### Calculated band gap, electron affinity, ionisation energy and mean nearest-neighbour distance of single layers

What follows is a table of 7 single layers with their band gap, electron affinity, ionisation energy and mean nearest-neighbour distance, each value calculated with rSCAN in GPAW 26.7.0.

```
crystal	band gap (eV)	electron affinity (eV)	ionisation energy (eV)	mean nearest-neighbour distance (Å)
ZnCdF4	4.63	4.49	9.115	2.07
CdF2	4.56	4.58	9.144	2.24
CdCl2	4.64	3.78	8.421	2.64
CdI2	2.91	3.83	6.740	3.01
GaInSeS	1.80	4.44	6.243	2.50
AlN	3.40	2.21	5.608	1.79
CdBr2	3.92	3.76	7.675	2.79
```

The electron affinity follows the ionisation energy fairly well, in the sense that crystals whose ionisation energy is higher mostly have a larger electron affinity too. CdCl2 and GaInSeS go against the trend. With an ionisation energy of 8.421 eV, CdCl2 lies above GaInSeS at 6.243 eV, while its electron affinity is smaller, at 3.78 eV against 4.44 eV. The largest electron affinity belongs to CdF2 and the smallest electron affinity belongs to AlN, with values of 4.58 eV and 2.21 eV.